**Sheets that contain tungsten, with calculated band gap, mean nearest-neighbour distance and energy above the bulk**

Below are 7 sheets that contain tungsten. For each, the table gives band gap, mean nearest-neighbour distance and energy above the bulk as calculated with r2SCAN+D3(BJ)-ATM in the unnamed code.

| crystal | form | band gap (eV) | mean nearest-neighbour distance (Å) | energy above the bulk (J/m²) |
|---|---|---|---|---|
| TaWS4 | 4 layers | 0.00 | 2.42 | 0.35 |
| VWS4 | 2 layers | 0.00 | 2.36 | 0.37 |
| WSeS | 3 layers | 1.01 | 2.45 | 0.37 |
| WTeS | single layer | 1.33 | 2.52 | 0.40 |
| W2SeS3 | 2 layers | 1.56 | 2.42 | 0.34 |
| WMoSe4 | single layer | 1.59 | 2.53 | 0.32 |
| WS2 | single layer | 1.96 | 2.41 | 0.32 |

Band gap and energy above the bulk tend to move in opposite directions. Where the band gap is larger, the energy above the bulk is mostly lower. Compare WTeS with TaWS4. WTeS has the larger band gap (1.33 eV against 0.00 eV), but its energy above the bulk is higher (0.40 J/m² against 0.35 J/m²).